**Computed lattice parameter a and shear modulus of crystals of space group Cmmm that contain oxygen**

The data set covers 9 crystals of space group Cmmm that contain oxygen. For each crystal it gives lattice parameter a and shear modulus, calculated with rigid-ion Morse using LAMMPS.

\begin{tabular}{lrr}
\hline
crystal & a (Å) & shear modulus (GPa) \\
\hline
Ba3Ti2SnO9 & 5.70 & 89 \\
Ba3Zr2SnO9 & 5.90 & 100 \\
SnSiO4 & 6.14 & 118 \\
ZrSiO4 & 6.15 & 117 \\
GeSnO4 & 6.39 & 137 \\
ZrGeO4 & 6.44 & 135 \\
ZrSnO4 & 6.78 & 116 \\
MgZnO2 & 7.71 & 22 \\
SrCaZr2O6 & 8.12 & 99 \\
\hline
\end{tabular}

Sorting by shear modulus gives no clear order in lattice parameter a. Compare Ba3Zr2SnO9 with SrCaZr2O6. Their shear moduli nearly match, at 100 GPa and 99 GPa. Their lattice parameters a do not, at 5.90 Å and 8.12 Å.